The table below lists the minimum direct gaps I have calculated so far for 7 crystals of space group P-3m1, using LDA in Elk. Before these calculations, the structures had been relaxed with r2SCAN+rVV10. The mean atomic mass in the table is not a calculated result. It follows directly from the formula of each crystal.

\begin{tabular}{lrr}
\hline
crystal & minimum direct gap (eV) & mean atomic mass (u) \\
\hline
HC & 3.4 & 7 \\
Sc2Ge2O5 & 1.0 & 35 \\
SiH & 2.1 & 15 \\
Lu2Ge2O5 & 0.8 & 64 \\
Ge2Sb2Te5 & 0.4 & 114 \\
GeH & 0.8 & 37 \\
Ge2As2Te5 & 0.4 & 104 \\
\hline
\end{tabular}

On the whole, a lower mean atomic mass is mostly found in the crystals whose minimum direct gap is larger. Averaged over the 3 crystals that contain hydrogen, the minimum direct gap is 2.1 eV. For the rest it is 0.7 eV.